Sulfur vacancies in crystals that contain sulfur, calculated defect formation energy and gap between filled and empty levels

This table holds calculated values of the defect formation energy and gap between filled and empty levels for 10 sulfur vacancies in crystals that contain sulfur. All calculations used PBE+D3(BJ) and were run in Quantum ESPRESSO.

```
crystal	crystal structure	defect	defect formation energy (eV)	gap between filled and empty levels (eV)
Sn4SeS7	Pm	S vacancy (site 7 of 7), cell of 23 atoms	1.683	0.42
SnS2	CdI2 type	S vacancy, −1.2% biaxial strain in the (0001) plane, cell of 26 atoms	2.045	0.50
Ga4TeSeS2	P3m1	S vacancy (site 1 of 2), cell of 31 atoms	3.357	0.00
Sn3SeS5	P3m1	S vacancy (site 2 of 5), cell of 35 atoms	1.759	0.61
Bi2Sb2Te3S3	R3m	S vacancy (site 3 of 3), cell of 29 atoms	1.880	0.28
ZnIn2S4	R3m	S vacancy (next to 3 In), cell of 27 atoms	1.979	0.02
Ga3InS4	P3m1	S vacancy (site 3 of 4), cell of 31 atoms	3.256	0.49
Sb2S3	R-3m	S vacancy (3-fold site), cell of 34 atoms	1.559	0.38
CuBiSCl2	Cmcm	S vacancy, cell of 29 atoms	2.858	0.58
Sn2SeS3	P3m1	S vacancy (site 1 of 3), cell of 23 atoms	1.829	0.42
```

For these crystals, knowing the defect formation energy tells you little about the gap between filled and empty levels. For the defect energies, the defects are taken as neutral and the atoms are exchanged with the pure elements.